Computed minimum direct gap and effective hole mass across crystals that contain hafnium

Calculated minimum direct gap and effective hole mass for 7 crystals that contain hafnium (TPSS, Quantum ESPRESSO 7.5). These calculations use geometries relaxed earlier with r2SCAN. Mean atomic masses were taken from the formulae and are not outputs of the runs.

| crystal | minimum direct gap (eV) | mean atomic mass (u) | hole mass (mₑ) |
|---|---|---|---|
| HfSiO4 (I4_1/amd) | 6.068 | 45.1 | 2.34 |
| HfSiO4 (P-3m1) | 4.367 | 45.1 | 1.37 |
| HfO2 (fluorite) | 3.935 | 70.2 | 0.72 |
| SrHfAl2O6 (P4/mmm) | 2.945 | 41.6 | 1.77 |
| HfSiS4 (I4_1/amd) | 2.127 | 55.8 | 0.98 |
| HfTi3O8 (Pmmm) | 2.120 | 37.5 | 2.26 |
| HfSiC2 (P6_3mc) | 1.149 | 57.6 | 0.43 |

The effective hole mass broadly runs against the mean atomic mass: a higher mean atomic mass usually comes with a smaller effective hole mass. Against the trend, HfSiO4 (I4_1/amd) has an effective hole mass of 2.34 mₑ, larger than the 1.77 mₑ of SrHfAl2O6, even though its mean atomic mass of 45.1 u is higher than the 41.6 u of SrHfAl2O6.